Values of change in volume per atom, substitution energy and distance to the site's neighbours in lithium-doped crystals

The 17 lithium-doped crystals in the table below were calculated with r2SCAN+rVV10 in the unnamed plane-wave code, and for each we give the change in volume per atom, substitution energy and distance to the site's neighbours.

```
crystal,crystal structure,defect,change in volume (%),substitution energy (eV),mean distance to neighbours (Å)
HfS2,CdI2 type,"Li-doped, cell of 27 atoms",-3.22,6.2,2.605
ZnAg2I4,Pmn2_1,"Li-doped, cell of 28 atoms",-0.86,-0.3,2.719
Pb6Te2Se3S,P3m1,"Li-doped, cell of 36 atoms",-1.96,-0.3,2.974
MoS2,P6_3/mmc,"Li-doped, cell of 24 atoms",0.68,4.6,2.457
GeO2,rutile,"Li-doped, cell of 24 atoms",1.32,6.4,1.959
TiN,rock salt,"Li-doped, cell of 32 atoms",-0.75,1.5,2.124
SnS2,P6_3mc,"Li-doped, cell of 24 atoms",-2.85,2.8,2.548
AuSn,NiAs type,"Li-doped, cell of 32 atoms",-0.69,-0.5,2.802
Ge2Sb2Te5,P-3m1,"Li-doped, cell of 36 atoms",-0.50,-1.4,2.768
Fe,bcc,"Li-doped, cell of 32 atoms",-0.01,1.1,2.458
SnSb2Te2Se2,R3m,"Li-doped, cell of 28 atoms",-2.10,-1.1,2.557
Sb2Te3,R-3m,"Li-doped, cell of 35 atoms",-1.87,-1.0,3.024
SrTiO3,I4/mcm,"Li-doped, cell of 40 atoms",0.87,10.8,2.035
InCuSe2,I-42d,"Li-doped, cell of 40 atoms",-1.32,-0.2,2.498
Cu2ZnSnSe4,I-42m,"Li-doped, cell of 32 atoms",-1.75,0.0,2.449
InGaZnO4,R3m,"Li-doped, cell of 49 atoms",-0.41,3.8,2.037
PtSe2,CdI2 type,"Li-doped, cell of 27 atoms",-4.26,0.3,2.608
```

Looking at the substitution energy, the largest value belongs to Li-doped SrTiO3 (10.8 eV) and the smallest to Li-doped Ge2Sb2Te5 (-1.4 eV). Crystals with a larger distance to the site's neighbours tend to have a lower substitution energy, though not necessarily without exceptions. Li-doped HfS2 and Li-doped Cu2ZnSnSe4 run against this pattern. Li-doped HfS2 has the larger distance to the site's neighbours (2.605 Å vs. 2.449 Å), and still its substitution energy, 6.2 eV, is higher than the 0.0 eV found for Li-doped Cu2ZnSnSe4. All defects are neutral, and their energies refer to atoms exchanged with the pure elements.